# Table of surface energy, electron affinity, ionisation energy and minimum direct gap: films that contain phosphorus

VASP 6.6.1 calculations with PBE gave the surface energy, electron affinity, ionisation energy and minimum direct gap of the 13 films that contain phosphorus set out in the table.

| crystal | crystal structure | film | surface energy (J/m²) | electron affinity (eV) | ionisation energy (eV) | minimum direct gap (eV) |
|---|---|---|---|---|---|---|
| GaIn2SbP2(11-20) | P3m1 | 4.3 Å | 0.292 | 3.7 | 5.24 | 1.71 |
| In5SbAs2P2(100) | Imm2 | 4.4 Å | 0.364 | 3.6 | 5.16 | 1.61 |
| Al2Ga3As4P(11-20) | R3m | 8.1 Å | 0.632 | 4.0 | 5.20 | 1.46 |
| Al5As2P3(100) | Imm2 | 7.9 Å | 0.802 | 4.2 | 5.59 | 1.38 |
| Ga2InAsP2(100) | Imm2 | 8.1 Å | 0.565 | 3.9 | 5.13 | 1.35 |
| Ga3AsP2(010) | Imm2 | 11.8 Å | 0.738 | 4.1 | 5.11 | 1.31 |
| LiP5(100) | Pna2_1 | 15.7 Å | 0.640 | 3.8 | 4.55 | 0.86 |
| Al3BP4(010) | Cm | 5.6 Å | 0.748 | 4.8 | 5.52 | 0.82 |
| MgSnP2(110) | I-42d | 6.3 Å | 0.701 | 4.7 | 5.33 | 0.71 |
| Ga4InAs2P3(11-20) | R3m | 6.0 Å | 0.603 | 4.7 | 5.22 | 0.68 |
| Ga5As2P3(11-20) | R3m | 5.9 Å | 0.690 | 4.8 | 5.24 | 0.66 |
| B3SbP2(11-20) | P3m1 | 6.8 Å | 1.178 | 4.8 | 5.05 | 0.45 |
| Al4Bi2SbP(11-20) | P3m1 | 6.5 Å | 0.371 | 4.4 | 4.72 | 0.34 |

The largest minimum direct gap in the table belongs to GaIn2SbP2(11-20) (1.71 eV), and the smallest to Al4Bi2SbP(11-20) (0.34 eV). On the whole, crystals with a larger minimum direct gap have a smaller electron affinity. The tendency is not without exceptions. It does not hold for Al3BP4(010) against Al4Bi2SbP(11-20): minimum direct gap 0.82 eV against 0.34 eV, but electron affinity 4.8 eV against 4.4 eV, so the electron affinity of Al3BP4(010) is larger. Another pair that goes against the trend is Al5As2P3(100) and LiP5(100). The minimum direct gap of Al5As2P3(100) is larger (1.38 eV vs 0.86 eV), but its electron affinity of 4.2 eV is larger than the 3.8 eV of LiP5(100). Taking only the 4 crystals that contain indium gives a mean minimum direct gap of 1.34 eV. The rest of the table gives 0.89 eV.